**Table of crystals of three elements with their computed maximum atomic spin moment and density of states near the Fermi level**

For 7 crystals of three elements we calculated the maximum atomic spin moment and density of states near the Fermi level with r2SCAN+SOC in VASP, and the table collects the results. Before any of this, the structures had already been relaxed with r2SCAN. The column with the mean atomic mass needs no calculation at all. You can read it off the formula.

| crystal | structure | max. spin moment of an atom (μB) | mean atomic mass (u) | DOS within 0.2 eV of the Fermi level (states/eV per atom) |
|---|---|---|---|---|
| FeCo2Pb | Heusler | 3.16 | 95 | 0.179 |
| GaFeCo2 | Heusler | 2.92 | 61 | 0.410 |
| VIrO4 | Cmmm | 1.02 | 51 | 0.537 |
| Fe2CoSi | F-43m | 2.78 | 50 | 0.521 |
| Sr2VO4 | I4/mmm | 0.99 | 41 | 0.283 |
| MgVN2 | P6_3/mmc | 0.92 | 26 | 0.180 |
| TiSnH6 | Fm-3m | 1.47 | 22 | 0.803 |

Of all the crystals here, FeCo2Pb has the largest maximum atomic spin moment, at 3.16 μB, and MgVN2 has the smallest, at 0.92 μB. The maximum atomic spin moment and the mean atomic mass mostly go up together here. Where the maximum atomic spin moment is larger, the mean atomic mass is usually higher too. One pair that breaks the pattern is TiSnH6 and Sr2VO4. The maximum atomic spin moment of TiSnH6 is 1.47 μB and that of Sr2VO4 is 0.99 μB, yet the mean atomic mass of TiSnH6, 22 u, is lower than the 41 u of Sr2VO4. For the 3 crystals that contain iron, the maximum atomic spin moment averages 2.95 μB, compared with 1.10 μB for the remaining ones.